**Worked example: minimum direct gap, lattice parameter a and density of crystals of space group P-62c**

Consider the following 6 crystals of space group P-62c. Their minimum direct gap, lattice parameter a and density were calculated using Quantum ESPRESSO at the PBEsol level, and the results are given in the table. The mean atomic mass is not a result of the calculations. It follows directly from the chemical formula.

```
crystal,minimum direct gap (eV),mean atomic mass (u),a (Å),density (g/cm³)
BaAlBO3F2,6.40,32.6,4.88,4.51
BaScBO3F2,5.35,34.9,4.97,4.53
BaAlGaBr2O3,2.67,55.2,5.63,4.92
BaAlGaO3F2,4.06,40.0,5.42,5.09
BaGaBO3F2,5.41,38.0,4.88,5.13
BaInBO3F2,4.18,43.6,5.01,5.51
```

If we group together the 3 crystals that contain gallium, their lattice parameters a average 5.31 Å. The other crystals average 4.95 Å. The minimum direct gap and the lattice parameter a broadly move in opposite directions: the crystals with a larger minimum direct gap are, for the most part, those with a smaller lattice parameter a.